Calculated values of band gaps follow for 19 crystals of three elements. Method: PBEsol+D3(BJ). Program: GPAW. Before these calculations, each structure was relaxed using r2SCAN+D3(BJ). Mean atomic mass is taken from the formula rather than calculated.

```
crystal   structure  mean atomic mass (u)  band gap (eV)
SbSI           Pnma                 93.57          1.546
GeAsSe         Pnna                 75.51          1.494
Sn2Se3S      P2_1/m                 84.40          0.665
SrPbBr4      P4/nmm                102.41          2.495
CaMg2Cl6       C2/m                 33.49          4.926
BiSI           Pnma                122.65          1.694
BiSCl          Pnma                 92.16          1.733
Bi2Se2O      P4/nmm                118.38          0.679
AuO2F6          P-1                 38.11          0.000
ZnGeCl6          C2                 43.84          2.430
H3SeC4       P2_1/c                 16.25          2.354
LiHO         P4/nmm                  7.98          4.303
SrPbH4       P4/nmm                 49.81          0.564
Te6H2C7         P-1                 56.78          0.217
CuSiO3         Pmma                 27.93          0.234
Bi2Te2O      P4/nmm                137.83          0.366
AsSI           Pnma                 77.96          1.274
SnSeS          P3m1                 76.58          0.475
MgZnI4         P2/m                 99.55          2.138
```

Knowing the mean atomic mass of a crystal in this table says little about its band gap. AsSI 1.274 eV, SbSI 1.546 eV, BiSI 1.694 eV: with one element going down the group, the band gap increases each time.